The table lists shear modulus, elastic constant C11, formation energy and Debye temperature for 19 crystals that contain antimony, calculated with SevenNet-l3i5 in SevenNet.

| crystal | structure | shear modulus (GPa) | C11 (GPa) | formation energy (eV/atom) | elastic Debye temperature (K) |
|---|---|---|---|---|---|
| Ba2ScSbO6 | P4/mmm | 83.6 | 248 | −2.59 | 497.82 |
| CsLaSb2O7 | P4/mmm | 38.2 | 189 | −1.94 | 335.67 |
| YCd4SbO4 | P4/mmm | 21.3 | 118 | −1.23 | 229.94 |
| Th5Sb3 | P6_3/mcm | 21.4 | 122 | −0.69 | 153.61 |
| Cs3K2AgSb2 | R-3m | 5.4 | 22 | −0.41 | 110.21 |
| Al4Sb2AsP | R3m | 25.6 | 91 | −0.32 | 297.33 |
| CuPtSb | half-Heusler | 3.9 | 128 | −0.28 | 76.16 |
| Ga3SbAs2 | P3m1 | 25.5 | 91 | −0.26 | 249.56 |
| VFeSb | half-Heusler | 30.0 | 308 | −0.25 | 262.23 |
| CoNiSbAs | P3m1 | 32.6 | 160 | −0.23 | 266.38 |
| Ga2SbAs | P-4m2 | 23.4 | 83 | −0.22 | 234.87 |
| Al3InSb3As | R3m | 17.0 | 70 | −0.19 | 211.54 |
| Ga2In3Sb3As2 | R3m | 15.3 | 61 | −0.13 | 179.93 |
| TaNb3Zn2Ge4Sb2 | I4mm | 46.8 | 246 | −0.11 | 298.18 |
| Ga5BiSb4 | R3m | 15.9 | 46 | −0.09 | 176.44 |
| Mg14AgSb | P-6m2 | 9.2 | 55 | −0.05 | 223.18 |
| Cd3Sb2 | Pn-3m | 6.9 | 39 | 0.03 | 114.42 |
| CdSiSb2 | I-42d | 12.9 | 55 | 0.06 | 169.54 |
| GaB3Sb2P2 | R3m | 53.3 | 174 | 0.08 | 420.84 |

Of all entries, Ba2ScSbO6 has the highest shear modulus, 83.6 GPa, and CuPtSb the lowest shear modulus, 3.9 GPa. A higher Debye temperature mostly goes with a higher shear modulus in this set. The tendency does not hold in every case. Compare Mg14AgSb and Th5Sb3: the former has the higher Debye temperature (223.18 K against 153.61 K), but its shear modulus is lower (9.2 GPa against 21.4 GPa). Among the 3 crystals that contain oxygen, the shear modulus averages 47.7 GPa. The other crystals average 21.6 GPa. Some of these crystals exist only on paper, and calculations of this kind do not show which of them can be made.